**Table of band gap and lattice parameter c for crystals of space group P4/mbm that contain iodine**

This table gives calculated values of the band gap and lattice parameter c for 7 crystals of space group P4/mbm that contain iodine, obtained with r2SCAN in VASP 6.6.1.

| crystal | band gap (eV) | c (Å) |
|---|---|---|
| Cs2HI | 3.289 | 4.360 |
| CsGeI3 | 0.592 | 5.984 |
| KSrI3 | 4.087 | 6.423 |
| KBaI3 | 3.905 | 6.685 |
| CsSnI3 | 0.629 | 6.336 |
| CsPbI3 | 1.833 | 6.464 |
| KCaI3 | 4.295 | 6.201 |

Knowing the lattice parameter c of a crystal in this table does not allow a useful estimate of its band gap. Among the 3 crystals that contain potassium, the band gap averages 4.096 eV, and among the others it averages 1.586 eV.